Minimum direct gaps of crystals of space group I-42d that contain tellurium

This table gives calculated values of the minimum direct gaps for 7 crystals of space group I-42d that contain tellurium. The calculations used HSE06@PBE as implemented in GPAW 26.7.0. The calculations start from structures that had already been relaxed with r2SCAN. Unlike the other columns, the mean atomic mass is not calculated but taken from the formula of each crystal.

```
crystal  mean atomic mass (u)  minimum direct gap (eV)
LiAlTe2                  72.3                     3.05
LiGaTe2                  83.0                     2.45
LiInTe2                  94.2                     2.14
AlAgTe2                  97.5                     1.99
ZnCdTe2                 108.2                     1.65
GaAgTe2                 108.2                     1.08
AgInTe2                 119.5                     0.85
```

The minimum direct gap ranges from 0.85 eV for AgInTe2 to 3.05 eV for LiAlTe2. There is a tendency for the minimum direct gap to be smaller where the mean atomic mass is higher. A steady fall in minimum direct gap is seen in LiAlTe2 3.05 eV, LiGaTe2 2.45 eV, LiInTe2 2.14 eV, where one element moves down its group and the rest stays unchanged.